**Density of states near the Fermi level, Drude plasma energy and product of resistivity and mean free path of crystals that contain nitrogen**

Below are 8 crystals that contain nitrogen. For each, density of states near the Fermi level, Drude plasma energy and product of resistivity and mean free path were calculated with r2SCAN+D3(BJ)-ATM, using the unnamed code. Before these calculations, the structures had been relaxed with PBEsol.

```
crystal          DOS within 0.2 eV of the Fermi level (states/eV per atom)  Drude plasma energy (eV)  resistivity × mean free path (×10⁻¹⁶ Ω m²)
Ti2N (I4_1/amd)                                                      0.406                       3.1                                       17.72
TaAlN2 (P3m1)                                                        0.481                       3.5                                       13.95
Zr3CN (R3m)                                                          0.643                       3.1                                       13.89
TaGaN2 (P3m1)                                                        0.409                       4.0                                       13.44
TaSiN2 (P3m1)                                                        0.664                       3.1                                       12.14
Al2N (I4_1/amd)                                                      0.370                       5.9                                        9.75
Nb3CN (R3m)                                                          0.496                       5.5                                        8.80
W2N (I4_1/amd)                                                       0.533                       5.7                                        8.44
```

The mean Drude plasma energy is 3.5 eV for the 3 crystals that contain tantalum. It is 4.7 eV for the rest. Crystals with a higher Drude plasma energy mostly have a smaller product of resistivity and mean free path. Compare TaAlN2 and TaSiN2. For TaAlN2, the Drude plasma energy is 3.5 eV, for TaSiN2 it is 3.1 eV. So the Drude plasma energy of TaAlN2 is higher. But the product of resistivity and mean free path of TaAlN2, 13.95 ×10⁻¹⁶ Ω m², is larger than that of TaSiN2, 12.14 ×10⁻¹⁶ Ω m².